### A comparison of volume per atom and lattice thermal conductivity at 300 K among crystals with the spinel structure

The table below lists the volume per atom and lattice thermal conductivity at 300 K of 7 crystals with the spinel structure, calculated with PET-OMAD-S in UPET 0.3.1. The mean atomic mass column needs no calculation, since it is fixed by the formula of each crystal.

| crystal | volume per atom (Å³) | lattice thermal conductivity at 300 K (W/(m K)) | mean atomic mass (u) |
|---|---|---|---|
| ZnAl2O4 | 9.479 | 24.8 | 26.2 |
| Li2MoO4 | 10.556 | 1.8 | 24.8 |
| Mg2SnO4 | 11.299 | 26.2 | 33.0 |
| ZnIn2O4 | 12.712 | 16.4 | 51.3 |
| K2MoO4 | 17.267 | 1.2 | 34.0 |
| Al2CdS4 | 19.222 | 7.1 | 42.1 |
| Al2HgS4 | 19.314 | 3.4 | 54.7 |

Crystals with a larger volume per atom tend to have a higher mean atomic mass as well, though not without exceptions. The rule does not hold for every pair. Although Li2MoO4 has the larger volume per atom (10.556 Å³, compared with 9.479 Å³ for ZnAl2O4), its mean atomic mass of 24.8 u is lower than the 26.2 u of ZnAl2O4. The largest volume per atom in the table, 19.314 Å³, is found for Al2HgS4. At the other end, ZnAl2O4 has the smallest volume per atom, 9.479 Å³. Compare Al2CdS4 (volume per atom 19.222 Å³, mean atomic mass 42.1 u) with Al2HgS4 (volume per atom 19.314 Å³, mean atomic mass 54.7 u). The volume per atom nearly agrees, while the mean atomic mass does not.